# The maximum atomic spin moments of crystals that contain tantalum

This table gives the maximum atomic spin moments for 9 crystals that contain tantalum. The values come from calculations with PBE, done in CP2K. These calculations start from structures relaxed with PBEsol. The mean atomic mass depends only on the formula, not on the calculations.

```
crystal      structure  max. spin moment of an atom (μB)  mean atomic mass (u)
TaFe2B4           Immm                              1.09                 47.98
TaNbV2O8         P-4m2                              1.98                 41.98
TaMnSi2Pb2        C2/m                              4.15                117.74
TiTa2Co8W         P3m1                              0.00                 88.76
TaNbCr2O8         Imm2                              2.96                 42.15
Ta5NbFe2S12       P321                              0.00                 74.70
TaFe              Cmmm                              1.83                118.40
Ta5NbV2S12        P321                              2.23                 74.21
TaVO4           Cmc2_1                              2.12                 49.31
```

TaMnSi2Pb2 and TaFe are close in mean atomic mass (117.74 u, 118.40 u). They differ clearly in maximum atomic spin moment (4.15 μB, 1.83 μB). The data give no clear trend between the mean atomic mass and the maximum atomic spin moment. Among the crystals, 3 contain iron. Their mean maximum atomic spin moment is 0.97 μB, against 2.24 μB for the rest.